**Crystals of space group C2/m: calculated density and volume per atom**

In a series of SevenNet calculations with SevenNet-0+D3(BJ), the density and volume per atom were determined for 12 crystals of space group C2/m, and the table summarizes the outcome. The column giving the mean atomic mass is determined by the formula of each crystal rather than by the calculations.

| crystal | density (g/cm³) | volume per atom (Å³) | mean atomic mass (u) |
|---|---|---|---|
| ZrSiGe2O8 | 5.48 | 9.91 | 32.7 |
| GaAl3N4 | 4.29 | 10.00 | 25.8 |
| Sc5AlN6 | 4.35 | 10.68 | 28.0 |
| NaFeO2 | 4.29 | 10.72 | 27.7 |
| Sr2TiSnO6 | 5.71 | 12.74 | 43.8 |
| Li2Nb4O11 | 4.08 | 13.44 | 33.0 |
| Ti2Cd2P3Cl3 | 4.48 | 19.25 | 52.0 |
| GaSe | 5.02 | 24.57 | 74.3 |
| AlSe | 3.52 | 24.99 | 53.0 |
| InSe | 6.31 | 25.50 | 96.9 |
| InBiTe3 | 7.38 | 31.78 | 141.3 |
| Bi4Sb2Te9 | 7.51 | 32.82 | 148.5 |

The volume per atom and the mean atomic mass broadly rise together: crystals whose volume per atom is larger usually also have a higher mean atomic mass. An exception to the trend appears when NaFeO2 is compared with ZrSiGe2O8. The volume per atom of NaFeO2, 10.72 Å³, is larger than that of ZrSiGe2O8, 9.91 Å³, and still its mean atomic mass is lower, 27.7 u against 32.7 u. Of all the crystals listed, Bi4Sb2Te9 shows the largest volume per atom (32.82 Å³) and ZrSiGe2O8 the smallest (9.91 Å³).